## Calculated elastic constant C11, elastic constant C33, minimum optical phonon frequency and shear modulus of crystals of three elements

The table covers 10 crystals of three elements. Each row gives elastic constant C11, elastic constant C33, minimum optical phonon frequency and shear modulus as calculated with SevenNet-l3i5, using SevenNet.

```
crystal              C11 (GPa)  C33 (GPa)  min. optical phonon at Γ (cm⁻¹)  shear modulus (GPa)
Co3PdPt2 (P4/mmm)        330.5     253.04                             59.9                 78.2
Ga2CO (P-6m2)            245.1     226.86                            113.3                 60.9
GaInN2 (P-4m2)           258.4     199.76                            146.9                 65.8
HfCrN2 (P-6)             249.3     423.94                            101.4                 45.8
InNi4Si (P-6m2)          211.4     261.10                            -83.4                 17.6
SrHfP2 (R-3m)            138.8     124.80                             79.1                 43.1
Mg6Se5S (R3)              71.8      74.16                             62.2                 17.7
Cd2HgF6 (P-3m1)          122.0     111.01                             56.1                 22.6
Si7GeC8 (R3m)            389.0     441.63                             81.9                124.9
Zn2Ga2O5 (P6_3/mmc)      222.4     280.96                             34.3                 45.8
```

Of all the crystals here, Si7GeC8 comes out with the highest elastic constant C11 (389.0 GPa), while Mg6Se5S has the lowest (71.8 GPa). The elastic constant C11 and the shear modulus mostly go together. A higher elastic constant C11 usually comes with a higher shear modulus. Compare InNi4Si with Cd2HgF6. The elastic constant C11 is 211.4 GPa for InNi4Si and 122.0 GPa for Cd2HgF6. The shear modulus is 17.6 GPa and 22.6 GPa. So InNi4Si has the higher elastic constant C11 and yet the lower shear modulus.

The negative values in the table mark imaginary frequencies, and an imaginary frequency shows that the structure isn't stable in this form.